## Calculated band gap, electron affinity and ionisation energy of films with (001) faces

Listed below are 11 films with (001) faces with their band gap, electron affinity and ionisation energy. All values were computed with revTPSS using VASP 6.6.1. The structures used here are those obtained by relaxation with r2SCAN.

| crystal | crystal structure | film | band gap (eV) | electron affinity (eV) | ionisation energy (eV) |
|---|---|---|---|---|---|
| NaIO4(001) | I4_1/a | 11.7 Å | 2.50 | 5.8 | 8.30 |
| CaMoO4(001) | I4_1/a | 11.3 Å | 3.47 | 3.9 | 7.37 |
| CsClO4(001) | F-43m | 16.2 Å | 5.97 | 1.1 | 7.07 |
| GeO2(001) | rutile | 7.2 Å | 0.86 | 6.1 | 6.98 |
| SiGeO4(001) | P-42_1m | 11.2 Å | 1.27 | 5.1 | 6.34 |
| SnO2(001) | P4_2/mnm | 8.0 Å | 0.71 | 5.6 | 6.33 |
| MgTi2O5(001) | Cmcm | 10.0 Å | 2.42 | 3.6 | 6.04 |
| CsAgCl2(001) | Cmcm | 11.1 Å | 2.92 | 2.5 | 5.43 |
| Ag4WO4(001) | I4/mmm | 9.7 Å | 1.45 | 3.8 | 5.21 |
| SrS(001) | rock salt | 17.9 Å | 2.53 | 2.0 | 4.55 |
| PbS(001) | rock salt | 11.9 Å | 1.50 | 3.0 | 4.50 |

The largest electron affinity in the table belongs to GeO2(001) (6.1 eV), the smallest to CsClO4(001) (1.1 eV). The band gap and the electron affinity broadly move in opposite directions across the table. NaIO4(001) and Ag4WO4(001) depart from this. NaIO4(001) has the larger band gap (2.50 eV against 1.45 eV), yet its electron affinity is larger (5.8 eV against 3.8 eV). Likewise, the band gap of CaMoO4(001) is larger than that of PbS(001) (3.47 eV against 1.50 eV), but its electron affinity, at 3.9 eV, is larger than that of PbS(001) (3.0 eV).